# Crystals of three elements: density, band gap and volume per atom

The following 9 crystals of three elements are listed with their density, band gap and volume per atom, as calculated with LAK in the program VASP.

\begin{tabular}{lrrr}
\hline
crystal & density (g/cm³) & band gap (eV) & volume per atom (Å³) \\
\hline
ThCs2F6 (P-62m) & 5.815 & 6.784 & 19.4 \\
Ga3InAs4 (P-4m2) & 5.093 & 0.651 & 25.4 \\
Si5Ge4Sn (R3m) & 3.917 & 0.161 & 23.3 \\
TaNbP2 (Pc) & 8.598 & 0.000 & 16.2 \\
Co2WMo (Cmmm) & 12.396 & 0.000 & 13.3 \\
SrNbO3 (cubic perovskite) & 5.485 & 0.000 & 13.8 \\
In2PN (P-4m2) & 5.427 & 0.000 & 21.0 \\
SiSn2Pb (Pmm2) & 5.641 & 0.000 & 34.8 \\
ZrNb3Si4 (Pm) & 6.119 & 0.000 & 16.4 \\
\hline
\end{tabular}

The volume per atom and the density broadly move in opposite directions: where the volume per atom is larger, the density is mostly lower. One counterexample is ThCs2F6, whose volume per atom of 19.4 Å³ is larger than that of SrNbO3 (13.8 Å³), although its density, 5.815 g/cm³, is higher than the 5.485 g/cm³ of SrNbO3. Of the crystals in the table, SiSn2Pb has the largest volume per atom at 34.8 Å³, and Co2WMo has the smallest, at 13.3 Å³.